Band gap and surface energy for films with (010) faces

The table below lists 11 films with (010) faces with their band gap and surface energy. All values were calculated with r2SCAN in VASP.

<table>
<tr><th>crystal</th><th>crystal structure</th><th>film</th><th>band gap (eV)</th><th>surface energy (J/m²)</th></tr>
<tr><td>Cu4Pd(010)</td><td>I4/m</td><td>5.5 Å</td><td>0.0</td><td>1.701</td></tr>
<tr><td>TaNbAsP(010)</td><td>Cm</td><td>6.7 Å</td><td>0.0</td><td>2.514</td></tr>
<tr><td>ZrWSi2(010)</td><td>Pmc2_1</td><td>14.9 Å</td><td>0.0</td><td>1.889</td></tr>
<tr><td>WP2(010)</td><td>C2/m</td><td>7.9 Å</td><td>0.0</td><td>1.886</td></tr>
<tr><td>TaAsP(010)</td><td>C2/m</td><td>6.7 Å</td><td>0.0</td><td>1.844</td></tr>
<tr><td>IrWO4(010)</td><td>Cmmm</td><td>13.4 Å</td><td>0.0</td><td>1.010</td></tr>
<tr><td>AgSbSe(010)</td><td>Pnma</td><td>8.6 Å</td><td>0.0</td><td>0.351</td></tr>
<tr><td>TiGeO4(010)</td><td>Cmmm</td><td>9.6 Å</td><td>1.2</td><td>1.295</td></tr>
<tr><td>AlGa3As2P2(010)</td><td>Cm</td><td>7.9 Å</td><td>1.5</td><td>0.832</td></tr>
<tr><td>HfSnO4(010)</td><td>Pnc2</td><td>7.3 Å</td><td>2.9</td><td>2.144</td></tr>
<tr><td>Mg5ZnO6(010)</td><td>Cmmm</td><td>12.7 Å</td><td>3.0</td><td>1.078</td></tr>
</table>

We do not see any clear link between surface energy and band gap for these crystals. The surface energy ranges from 0.351 J/m² for AgSbSe(010) up to 2.514 J/m² for TaNbAsP(010).